### Crystals of space group P-42m and their calculated formation energy, elastic constant C12 and lattice parameter a

For 12 crystals of space group P-42m, the formation energy, elastic constant C12 and lattice parameter a were calculated with PET-OMAD-S, using UPET 0.3.1, and the results are collected in the table.

| crystal | formation energy (eV/atom) | C12 (GPa) | a (Å) |
|---|---|---|---|
| Al4SbAs2P | -0.35 | 49.46 | 5.743 |
| Ag2HgI4 | -0.37 | 9.78 | 6.350 |
| Al2HgTe4 | -0.33 | 34.00 | 5.936 |
| Li2HgI4 | -0.95 | 7.88 | 6.295 |
| ZnAl2Te4 | -0.40 | 31.32 | 5.881 |
| B4AsPN2 | -0.18 | 110.56 | 4.139 |
| Al2GaSbN4 | -0.46 | 136.33 | 4.647 |
| Ga4AsPN2 | -0.23 | 87.05 | 5.025 |
| TaNbCu6S8 | -0.63 | 16.15 | 5.429 |
| In4AsPN2 | 0.06 | 70.42 | 5.477 |
| Al6GaBN8 | -1.25 | 146.49 | 4.308 |
| Al4AsPN2 | -0.68 | 84.58 | 4.951 |

The highest elastic constant C12 in this set belongs to Al6GaBN8 (146.49 GPa) and the lowest to Li2HgI4 (7.88 GPa). Crystals with a larger lattice parameter a tend to have a lower elastic constant C12. The tendency does not hold for Al4SbAs2P compared with TaNbCu6S8. With 5.743 Å its lattice parameter a is larger than the 5.429 Å of TaNbCu6S8, while its elastic constant C12 of 49.46 GPa is higher than 16.15 GPa. Averaged over the 6 crystals that contain nitrogen, the elastic constant C12 is 105.91 GPa, and over the remaining ones it is 24.77 GPa.